For 8 films with (001) faces, the mean nearest-neighbour distance, surface energy and work function were computed with SIESTA using LDA. The values are collected in the table below.

| crystal | crystal structure | film | mean nearest-neighbour distance (Å) | surface energy (J/m²) | work function (eV) |
|---|---|---|---|---|---|
| Ca2CuO3(001) | Immm | 12.0 Å | 2.0344 | 1.12 | 2.73 |
| LiZn(001) | Fd-3m | 5.9 Å | 2.5344 | 1.35 | 2.87 |
| Ti2N(001) | I4_1/amd | 11.0 Å | 2.0264 | 2.43 | 3.40 |
| TiCu(001) | P4/nmm | 17.5 Å | 2.5236 | 3.11 | 3.56 |
| IrO2(001) | rutile | 4.8 Å | 1.8846 | 3.51 | 4.61 |
| NiSi(001) | P2_13 | 6.8 Å | 2.2845 | 1.36 | 4.75 |
| Ru(001) | fcc | 3.7 Å | 2.4956 | 3.70 | 4.77 |
| Pt2Mo(001) | Immm | 12.4 Å | 2.6829 | 3.11 | 5.46 |

A larger work function generally goes along with a higher surface energy in this table. The tendency is not without exceptions. Thus NiSi(001) has a larger work function than TiCu(001) (4.75 eV against 3.56 eV), yet its surface energy is lower: 1.36 J/m² compared with 3.11 J/m². At the upper end of the work function values stands Pt2Mo(001) with 5.46 eV. The lower end is held by Ca2CuO3(001), with 2.73 eV.